### Calculated mean nearest-neighbour distance and density of crystals that contain silicon

This table gives the mean nearest-neighbour distance and density for 8 crystals that contain silicon. The values come from calculations with LAK, done in VASP. The mean atomic mass is not a result of the calculations. It follows from the formula.

| crystal | mean nearest-neighbour distance (Å) | density (g/cm³) | mean atomic mass (u) |
|---|---|---|---|
| SiSn (R-3m) | 2.59 | 4.31 | 73 |
| ZrSiO4 (R-3m) | 1.93 | 5.26 | 31 |
| TiNbSi2 (Cmmm) | 2.59 | 5.23 | 49 |
| ZrTiSi2O8 (P3) | 1.71 | 2.31 | 27 |
| Hf3WSi2 (C2) | 2.65 | 12.13 | 129 |
| HfTaSi2 (Pmmm) | 2.66 | 10.26 | 104 |
| Si2Ge3Sn (Imm2) | 2.47 | 4.42 | 65 |
| Zr2HfNbSi4 (Pmm2) | 2.69 | 6.54 | 71 |

At the top of the range in mean nearest-neighbour distance stands Zr2HfNbSi4, with 2.69 Å. At the bottom stands ZrTiSi2O8, with 1.71 Å. As a tendency, the mean nearest-neighbour distance is larger in crystals whose mean atomic mass is higher. This does not hold for every pair. Hf3WSi2 and Zr2HfNbSi4 go against this tendency. The mean atomic mass of Hf3WSi2 is higher, 129 u against 71 u. Yet its mean nearest-neighbour distance is smaller, 2.65 Å against 2.69 Å.